**Films that contain niobium: surface energy and mean nearest-neighbour distance**

The following table gives the surface energy and mean nearest-neighbour distance of 10 films that contain niobium, as calculated with PET-OMat-S in UPET.

| crystal | crystal structure | film | surface energy (J/m²) | mean nearest-neighbour distance (Å) |
|---|---|---|---|---|
| Nb2WMo2(0001) | R-3m | 13.8 Å | 3.1 | 2.6962 |
| Nb2AlN3(100) | C2/m | 14.0 Å | 2.4 | 2.0545 |
| TaNbAsP(010) | Imm2 | 6.9 Å | 2.4 | 2.5161 |
| NbAlCo2(110) | P4/mmm | 5.9 Å | 2.2 | 2.5181 |
| NbAl2Ru3(010) | Cmmm | 6.4 Å | 2.1 | 2.6335 |
| TiNbAl4(010) | Amm2 | 5.9 Å | 1.9 | 2.7137 |
| TaNbAl6(010) | C2/m | 3.9 Å | 1.8 | 2.6473 |
| MgNbPt2(110) | P4/mmm | 4.0 Å | 1.8 | 2.7350 |
| TiNb2N3(010) | Cmcm | 7.6 Å | 1.7 | 2.1383 |
| Ta2NbC3(010) | Immm | 8.9 Å | 1.2 | 2.1609 |

Within this set of crystals, the mean nearest-neighbour distance and the surface energy showed no clear connection.